### Tabulated shear modulus, Debye temperature and maximum zone-centre phonon frequency without LO shift for crystals of space group P6_3/mmc

The following table gives the calculated shear modulus, Debye temperature and maximum zone-centre phonon frequency without LO shift of 7 crystals of space group P6_3/mmc. The calculations were carried out with LDA in CP2K 2026.2.

| crystal | shear modulus (GPa) | elastic Debye temperature (K) | max. phonon at Γ, no LO shift (cm⁻¹) |
|---|---|---|---|
| CsHgSb | 14 | 144.5 | 131.61 |
| Sn | 28 | 222.3 | 198.67 |
| AlInS3 | 35 | 363.7 | 457.36 |
| Ni2Sn | 43 | 297.0 | 268.68 |
| Ge | 54 | 367.1 | 297.30 |
| Si | 65 | 637.4 | 514.69 |
| ScN | 73 | 625.3 | 519.18 |

Among the crystals listed, ScN has the highest maximum zone-centre phonon frequency without LO shift, at 519.18 cm⁻¹, whereas the lowest maximum zone-centre phonon frequency without LO shift, 131.61 cm⁻¹, belongs to CsHgSb. As a rule, though not without exceptions, the crystals with the higher Debye temperatures are also those with the higher maximum zone-centre phonon frequencies without LO shift. An exception is provided by Ge and AlInS3. The Debye temperature is higher for Ge, at 367.1 K compared with 363.7 K, yet the maximum zone-centre phonon frequency without LO shift of Ge is lower, at 297.30 cm⁻¹ compared with 457.36 cm⁻¹. Although AlInS3 and Ge hardly differ in the Debye temperature, at 363.7 K and 367.1 K, a clear difference is seen in the maximum zone-centre phonon frequency without LO shift, at 457.36 cm⁻¹ and 297.30 cm⁻¹.